The table lists the density of states near the Fermi level and mean nearest-neighbour distance of 11 films with (11-20) faces that contain bismuth, calculated with PBEsol in VASP.

<table>
<tr><th>crystal</th><th>crystal structure</th><th>film</th><th>DOS within 0.2 eV of the Fermi level (states/eV per atom)</th><th>mean nearest-neighbour distance (Å)</th></tr>
<tr><td>Mg3Pb2Bi5(11-20)</td><td>–</td><td>9 Å, Pb at the surface</td><td>0.47</td><td>3.1380</td></tr>
<tr><td>Bi(11-20)</td><td>R-3m</td><td>4.5 Å</td><td>0.35</td><td>3.0273</td></tr>
<tr><td>Mg3Cd2Bi5(11-20)</td><td>–</td><td>9 Å, Cd at the surface</td><td>0.30</td><td>3.0228</td></tr>
<tr><td>Mg3Zn2Bi5(11-20)</td><td>–</td><td>9 Å, Zn at the surface</td><td>0.32</td><td>2.9405</td></tr>
<tr><td>Bi2TeSe(11-20)</td><td>R-3m</td><td>9.4 Å</td><td>0.54</td><td>2.8916</td></tr>
<tr><td>AuSnBi(11-20)</td><td>P3m1</td><td>4.2 Å</td><td>0.67</td><td>2.7683</td></tr>
<tr><td>Mg4GaBi(11-20)</td><td>R-3m</td><td>7.0 Å</td><td>0.50</td><td>2.7394</td></tr>
<tr><td>PdPtBiSb(11-20)</td><td>P3m1</td><td>6.3 Å</td><td>0.49</td><td>2.6757</td></tr>
<tr><td>CuBi(11-20)</td><td>NiAs type</td><td>6.5 Å</td><td>0.56</td><td>2.6539</td></tr>
<tr><td>ZnInNiBi(11-20)</td><td>P3m1</td><td>8.6 Å</td><td>0.60</td><td>2.5376</td></tr>
<tr><td>Ni2BiAs(11-20)</td><td>P-6m2</td><td>5.7 Å</td><td>0.77</td><td>2.4187</td></tr>
</table>

As a rule, though not always, a higher density of states near the Fermi level comes with a smaller mean nearest-neighbour distance. Mg3Pb2Bi5(11-20) does not follow this pattern: its density of states near the Fermi level is higher than that of Mg3Cd2Bi5(11-20) (0.47 states/eV per atom against 0.30 states/eV per atom), yet its mean nearest-neighbour distance is larger (3.1380 Å against 3.0228 Å).

Bi2TeSe(11-20) and PdPtBiSb(11-20) also run against the trend: Bi2TeSe(11-20) has the higher density of states near the Fermi level (0.54 states/eV per atom against 0.49 states/eV per atom), yet its mean nearest-neighbour distance of 2.8916 Å is larger than that of PdPtBiSb(11-20) (2.6757 Å). In terms of mean nearest-neighbour distance, Mg3Pb2Bi5(11-20) comes top with 3.1380 Å and Ni2BiAs(11-20) bottom with 2.4187 Å.